Listed below are 12 point defects in crystals that contain cobalt with their maximum shift of a host atom, defect formation energy and outward shift of the neighbours. These are calculated values, obtained with PET-OMat-S in UPET.

```
crystal     crystal structure                                                                 defect  max. shift of a host atom (Å)  defect formation energy (eV)  mean outward shift of neighbours (Å)
CoNiSi2                Pmc2_1             Si vacancy (next to 4 Co, 2 Ni and 2 Si), cell of 31 atoms                           0.12                          2.74                                 0.020
FeCo2Ni                 I-4m2                                           Fe vacancy, cell of 31 atoms                           0.09                          1.93                                -0.041
TiCoSb           half-Heusler                                           Ti vacancy, cell of 23 atoms                           0.05                          3.53                                 0.051
CoNi3Si4                   Pm                             Ni vacancy (site 2 of 3), cell of 31 atoms                           0.16                          1.91                                -0.055
Al4CoNiPt2               Amm2  Co vacancy, +1.5% biaxial strain in the (001) plane, cell of 31 atoms                           0.08                          0.75                                -0.004
BeCo2Si               Heusler                                    Co-on-Be antisite, cell of 32 atoms                           0.05                          1.79                                 0.051
CoBi                NiAs type                                           Co vacancy, cell of 31 atoms                           0.03                         -0.42                                -0.010
MnCo2Ni                  Pmm2      Ni-on-Co antisite (next to 6 Co, 4 Mn and 2 Ni), cell of 32 atoms                           0.01                         -0.14                                 0.006
Al3CoNi2                P-3m1                                           Ni vacancy, cell of 35 atoms                           0.12                          1.07                                -0.078
Fe3CoB2                  Fmm2       Co-on-Fe antisite (next to 4 B, 4 Co and 7 Fe), cell of 36 atoms                           0.02                          0.06                                -0.003
Co2NiSi6                P-3m1                                    Co-on-Ni antisite, cell of 36 atoms                           0.03                         -0.19                                -0.025
LaAl4Co                  Pmma                                    Al-on-Co antisite, cell of 24 atoms                           0.20                          2.32                                 0.121
```

There is a general tendency for the maximum shift of a host atom to be larger where the defect formation energy is higher. For the Ti vacancy in TiCoSb and the Ni vacancy in CoNi3Si4 the tendency is reversed. The defect formation energy is 3.53 eV for the Ti vacancy in TiCoSb and 1.91 eV for the Ni vacancy in CoNi3Si4, while the maximum shift of a host atom is 0.05 Å and 0.16 Å, so that the maximum shift of a host atom of the Ti vacancy in TiCoSb is smaller despite its higher defect formation energy. At 0.20 Å, the maximum shift of a host atom of the Al-on-Co antisite in LaAl4Co is the largest in the table. That of the Ni-on-Co antisite in MnCo2Ni, at 0.01 Å, is the smallest.

The defect energies are for neutral defects, with atoms exchanged with the pure elements.